**Results for films with (11-20) faces: ionisation energy, electron affinity and band gap**

This table gathers calculated values of the ionisation energy, electron affinity and band gap for 11 films with (11-20) faces. All of them come from SCAN calculations run in VASP. These calculations start from structures relaxed in a preceding step with PBE.

| crystal | crystal structure | film | ionisation energy (eV) | electron affinity (eV) | band gap (eV) |
|---|---|---|---|---|---|
| LaCuSO(11-20) | P-6m2 | 8.0 Å | 3.44 | 1.413 | 2.0 |
| Ge(11-20) | P6_3/mmc | 12.2 Å, H-capped | 4.52 | 3.500 | 1.0 |
| Al2InSb3(11-20) | P3m1 | 9.0 Å | 4.96 | 3.996 | 1.0 |
| AlInSbAs(11-20) | R3m | 8.8 Å | 5.13 | 4.013 | 1.1 |
| Ga2In3Sb2As3(11-20) | R3m | 4.4 Å | 5.20 | 3.793 | 1.4 |
| Al2Ga3As3P2(11-20) | R3m | 6.0 Å | 5.49 | 4.912 | 0.6 |
| Al3Sb2As(11-20) | P3m1 | 4.3 Å | 5.51 | 3.716 | 1.8 |
| Al2AsP(11-20) | R3m | 6.0 Å | 5.67 | 5.120 | 0.5 |
| CsNaCl2(11-20) | R-3m | 8.9 Å | 6.19 | 1.060 | 5.1 |
| MgZnSeS(11-20) | P3m1 | 4.1 Å | 6.61 | 3.066 | 3.5 |
| BN(11-20) | wurtzite | 5.1 Å | 6.86 | 2.371 | 4.5 |

Among all entries, CsNaCl2(11-20) shows the largest band gap and Al2AsP(11-20) the smallest band gap, with values of 5.1 eV and 0.5 eV respectively. Across the table, crystals with a larger electron affinity mostly have a smaller band gap, although the link is not strict. Not every pair fits the tendency. The electron affinity of Ga2In3Sb2As3(11-20) (3.793 eV) is larger than that of Ge(11-20) (3.500 eV), but the band gap of Ga2In3Sb2As3(11-20), 1.4 eV, is larger than the 1.0 eV found for Ge(11-20). The 5 crystals that contain aluminium have a mean band gap of 1.0 eV, while the remaining crystals average 2.9 eV.